For 11 films with (001) faces, the table reports the work function, mean nearest-neighbour distance and density of states near the Fermi level as calculated with PBEsol in GPAW 26.7.0.

| crystal | crystal structure | film | work function (eV) | mean nearest-neighbour distance (Å) | DOS within 0.2 eV of the Fermi level (states/eV per atom) |
|---|---|---|---|---|---|
| AlCoRu(001) | Cmcm | 6.4 Å | 4.8 | 2.44 | 1.3 |
| CsSi(001) | Cmcm | 5.8 Å | 2.6 | 2.90 | 1.0 |
| WMo2(001) | I4/mmm | 14.1 Å | 4.0 | 2.67 | 0.8 |
| MnGa(001) | P2_13 | 9.4 Å | 4.3 | 2.46 | 0.8 |
| MoB(001) | Cmcm | 9.2 Å | 4.4 | 2.04 | 0.6 |
| GaIn2(001) | I4/mmm | 6.3 Å | 4.2 | 3.05 | 0.6 |
| MnS2(001) | Fd-3m | 4.7 Å | 5.4 | 2.16 | 0.6 |
| Ti2FeS4(001) | C2/m | 10.1 Å | 5.0 | 2.27 | 0.5 |
| WSi2(001) | – | 12 Å, Si at the surface | 4.5 | 2.56 | 0.5 |
| VO2(001) | P4_2/mnm | 4.2 Å | 4.8 | 1.81 | 0.4 |
| PtGe(001) | Pnma | 15.2 Å | 4.7 | 2.49 | 0.4 |

The table places MnS2(001) at the top in work function with 5.4 eV and CsSi(001) at the bottom with 2.6 eV. Crystals with a larger work function tend to have a smaller mean nearest-neighbour distance, though not in every case. Compared with MoB(001), AlCoRu(001) has a larger work function (4.8 eV against 4.4 eV) and still a mean nearest-neighbour distance that is larger (2.44 Å against 2.04 Å). MnS2(001) and VO2(001) also break the tendency. The work function of MnS2(001) is larger (5.4 eV against 4.8 eV), but its mean nearest-neighbour distance is larger, at 2.16 Å against 1.81 Å.